## Calculated maximum atomic spin moment and gap between filled and empty levels of point defects in crystals that contain magnesium

The table lists the maximum atomic spin moment and gap between filled and empty levels of 6 point defects in crystals that contain magnesium, calculated with TPSS in VASP. The crystal structures come from a prior relaxation with PBE.

| crystal | crystal structure | defect | max. spin moment of an atom (μB) | gap between filled and empty levels (eV) |
|---|---|---|---|---|
| CaMg2S3O12 | P6_3/m | Li-doped, cell of 36 atoms | 0.057 | 0.000 |
| MgSiN2 | Pna2_1 | 12.5% O | 0.231 | 0.243 |
| MgCO3 | R-3c | Li interstitial, cell of 41 atoms | 0.374 | 1.582 |
| MgZnF4 | Cmmm | Mg vacancy, −2% biaxial strain in the (001) plane, cell of 23 atoms | 0.257 | 0.000 |
| MgZn2CdO4 | Pm | 25% Cu | 0.597 | 0.000 |
| CsMgCl3 | P6_3/mmc | Cs interstitial, cell of 31 atoms | 0.131 | 0.643 |

Sorting by gap between filled and empty levels leaves the maximum atomic spin moment without a recognizable pattern. The maximum atomic spin moment ranges from 0.057 μB for Li-doped CaMg2S3O12 to 0.597 μB for MgZn2CdO4 with 25% Cu.